Table of density of states near the Fermi level, mean nearest-neighbour distance and work function for films that contain silicon

The table lists the density of states near the Fermi level, mean nearest-neighbour distance and work function of 8 films that contain silicon, calculated with PBE in VASP.

| crystal | crystal structure | film | DOS within 0.2 eV of the Fermi level (states/eV per atom) | mean nearest-neighbour distance (Å) | work function (eV) |
|---|---|---|---|---|---|
| CeSi(001) | Pnma | 5.9 Å | 3.1 | 2.69 | 3.0 |
| SrSi(100) | Cmcm | 7.2 Å | 0.8 | 2.86 | 3.3 |
| ZrTiSi2(100) | Pmn2_1 | 5.6 Å | 0.5 | 2.50 | 3.9 |
| HfIrSi2(110) | Pmn2_1 | 9.9 Å | 0.4 | 2.49 | 4.7 |
| PdSi(010) | Pnma | 8.7 Å | 0.4 | 2.41 | 4.7 |
| CoNi3Si3Sn(100) | – | 8 Å, Sn at the surface | 0.4 | 2.31 | 4.6 |
| HfSi(11-20) | NiAs type | 13.1 Å | 0.4 | 2.67 | 4.3 |
| Ni3Pd2PtSi3(010) | Amm2 | 21.3 Å | 0.3 | 2.36 | 4.7 |

Where the work function is larger, the density of states near the Fermi level is usually lower.